Table of formation energy, maximum atomic spin moment and lattice parameter c for crystals of space group P4/mmm that contain sulfur

Below are 7 crystals of space group P4/mmm that contain sulfur with their formation energy, maximum atomic spin moment and lattice parameter c. The values come from PBEsol calculations run in the unnamed plane-wave code.

```
crystal,formation energy (eV/atom),max. spin moment of an atom (μB),c (Å)
ZnCoPb2S4,-0.23,1.4,9.841
Ca2CrHgS4,-1.03,2.7,10.254
Ba2FeHgS4,-1.16,2.7,10.588
Sr2CrHgS4,-1.14,2.8,10.420
CrHgPb2S4,-0.28,2.8,10.173
Ba2CrHgS4,-1.23,2.9,10.565
Gd4BiSbS4,-1.39,6.9,13.674
```

Gd4BiSbS4 has the largest maximum atomic spin moment in the table, 6.9 μB. The smallest maximum atomic spin moment belongs to ZnCoPb2S4, at 1.4 μB. In most pairs of crystals, the one with the larger maximum atomic spin moment has the lower formation energy. Not every crystal fits. CrHgPb2S4 has the larger maximum atomic spin moment (2.8 μB, against 2.7 μB for Ba2FeHgS4) but the higher formation energy (-0.28 eV/atom, against -1.16 eV/atom). Consider Ca2CrHgS4 2.7 μB, Sr2CrHgS4 2.8 μB, Ba2CrHgS4 2.9 μB. Each step down the group brings a rise in the maximum atomic spin moment.